**Table of longitudinal speed of sound, mean nearest-neighbour distance and Poisson's ratio for crystals that contain germanium**

The table below gives the longitudinal speed of sound, mean nearest-neighbour distance and Poisson's ratio of 8 crystals that contain germanium, calculated with r2SCAN in the unnamed code.

| crystal | longitudinal speed of sound (km/s) | mean nearest-neighbour distance (Å) | Poisson's ratio |
|---|---|---|---|
| CoGe2 (fluorite) | 5.0 | 2.4253 | 0.3685 |
| BaGeO3 (cubic perovskite) | 6.8 | 2.1207 | 0.2089 |
| Ge3Sn3N8 (Imm2) | 7.3 | 1.9929 | 0.2482 |
| SiGe2Sn3N8 (Cm) | 7.6 | 1.9592 | 0.2467 |
| SrGeO3 (cubic perovskite) | 7.7 | 2.0590 | 0.2140 |
| Si2GeSn3N8 (Cm) | 7.7 | 1.9115 | 0.2730 |
| CaGeO3 (cubic perovskite) | 8.7 | 2.0210 | 0.2290 |
| Si4GeC5 (P3m1) | 11.2 | 1.8934 | 0.1610 |

The mean nearest-neighbour distance ranges from 1.8934 Å for Si4GeC5 to 2.4253 Å for CoGe2. The mean nearest-neighbour distance and the longitudinal speed of sound tend to move in opposite directions: crystals with a larger mean nearest-neighbour distance mostly show a lower longitudinal speed of sound. An exception can be seen in SrGeO3, whose mean nearest-neighbour distance (2.0590 Å) is larger than that of Ge3Sn3N8 (1.9929 Å), while its longitudinal speed of sound (7.7 km/s) is higher than that of Ge3Sn3N8 (7.3 km/s).